For 7 crystals that contain magnesium, we calculated the band gaps with PBE, using PySCF 2.15.1. The results are collected in the table. For the structure relaxation, r2SCAN was used, which is not the method behind the values shown here. Unlike the other columns, the mean atomic mass comes straight from the formula and not from the calculations.

```
crystal    structure  mean atomic mass (u)  band gap (eV)
MgO        rock salt                    20           4.73
CaMg2N2        P-3m1                    23           2.15
Mg2ZnN2        P-3m1                    28           0.73
SrMg2N2        P-3m1                    33           1.81
MgO      zinc blende                    20           3.45
MgO         wurtzite                    20           3.35
Mg2CdN2        P-3m1                    38           0.40
```

The band gap ranges from 0.40 eV for Mg2CdN2 to 4.73 eV for MgO (rock salt). On the whole, the band gap falls as the mean atomic mass rises: where the mean atomic mass is higher, the band gap is mostly smaller. SrMg2N2 and Mg2ZnN2 go against this tendency. The mean atomic mass is 33 u for SrMg2N2 and 28 u for Mg2ZnN2, so it is higher for SrMg2N2, but the band gap of SrMg2N2 is larger: 1.81 eV compared with 0.73 eV. If you split the table into the 3 crystals that contain oxygen and the rest, the mean band gap is 3.84 eV for the first group and 1.27 eV for the second.